### Calculated volume per atom and band gap of crystals that contain yttrium

For 17 crystals that contain yttrium, the table gives the volume per atom and band gap as we calculate them with r2SCAN, using VASP.

```
crystal    structure  volume per atom (Å³)  band gap (eV)
YS         NiAs type                 21.64          0.000
Y5Ge3       P6_3/mcm                 25.14          0.000
LaY2Cd3        P-3m1                 27.64          0.000
Y2NiO4        I4/mmm                 11.95          0.000
Y2GaInS6       P-6m2                 23.74          0.685
YScBN3          C2/m                 10.96          0.688
Y6ScGaN8        P2/m                 13.65          0.759
YGaCu2O4        Imm2                 13.15          1.514
YScInN3         P3m1                 12.91          1.557
YScIn2N4        Pmm2                 12.89          1.854
LiYS2           R-3m                 20.40          2.381
CaY2Se4       spinel                 30.75          2.592
YAlO3            R32                 11.36          4.844
La2YGaO6         R-3                 13.56          4.904
Lu2Y3AlO9       P31m                 12.97          4.976
LaYO3           Pnma                 15.26          5.033
Cs2RbYF6       Fm-3m                 22.43          7.222
```

In this table, volume per atom and band gap show no clear relation. A close match in volume per atom (13.65 Å³ for Y6ScGaN8, 13.56 Å³ for La2YGaO6) does not carry over to the band gap, which is 0.759 eV for Y6ScGaN8 and 4.904 eV for La2YGaO6. The volume per atom ranges from 10.96 Å³ for YScBN3 to 30.75 Å³ for CaY2Se4.